The table lists minimum direct gap and mean nearest-neighbour distance for 11 films that contain oxygen, calculated with PBE in Quantum ESPRESSO.

```
crystal,crystal structure,film,minimum direct gap (eV),mean nearest-neighbour distance (Å)
CdO(110),zinc blende,14.6 Å,0.352,2.191
Ti3S2O4(001),–,"9 Å, S at the surface",0.728,1.927
ZrTiPb2O6(010),Amm2,4.0 Å,1.590,1.984
La2TeO2(101),I4/mmm,3.9 Å,1.973,2.442
PbSbAsO6(11-20),P312,7.8 Å,2.452,1.922
MgV2O6(010),C2/m,3.5 Å,2.476,1.732
SiGeO4(100),Cmmm,15.3 Å,2.542,1.796
ZrO2(100),P4_2/nmc,9.0 Å,3.058,2.065
Al2O3(0001),R-3c,4.4 Å,3.356,1.753
SiO2(100),Pna2_1,5.1 Å,5.629,1.629
SiCO4(010),Cc,3.9 Å,6.077,1.431
```

The table shows a tendency for the mean nearest-neighbour distance to be smaller in crystals whose minimum direct gap is larger. An exception is ZrO2(100): its minimum direct gap is larger than that of PbSbAsO6(11-20) (3.058 eV against 2.452 eV), but its mean nearest-neighbour distance is larger (2.065 Å against 1.922 Å). The 3 crystals that contain silicon have a mean minimum direct gap of 4.749 eV, the remaining ones a mean of 1.998 eV.